Sheets that contain antimony: band gap and mean nearest-neighbour distance

Let's look at 8 sheets that contain antimony. We use VASP with PBEsol to calculate their band gap and mean nearest-neighbour distance, and the table sums them up.

| crystal | band gap (eV) | mean nearest-neighbour distance (Å) |
|---|---|---|
| InSb3Te6 | 0.24 | 2.97 |
| Ge3Sb6Te9Se2S | 0.18 | 2.90 |
| InSb3Te3Se3 | 0.48 | 2.83 |
| GeSnBi3SbSe8 | 0.00 | 2.79 |
| KSbTeSe | 0.60 | 2.79 |
| InSb3Se6 | 0.51 | 2.76 |
| InSb3S6 | 0.76 | 2.62 |
| Sr2SbPSe6 | 1.69 | 2.51 |

If we scan the band gap column, Sr2SbPSe6 comes out on top and GeSnBi3SbSe8 ends up at the bottom. When the mean nearest-neighbour distance goes up, the band gap mostly goes down. InSb3Te6 breaks this: its mean nearest-neighbour distance is 2.97 Å against 2.79 Å for GeSnBi3SbSe8, so it has the larger mean nearest-neighbour distance, yet its band gap of 0.24 eV is larger than the 0.00 eV of GeSnBi3SbSe8.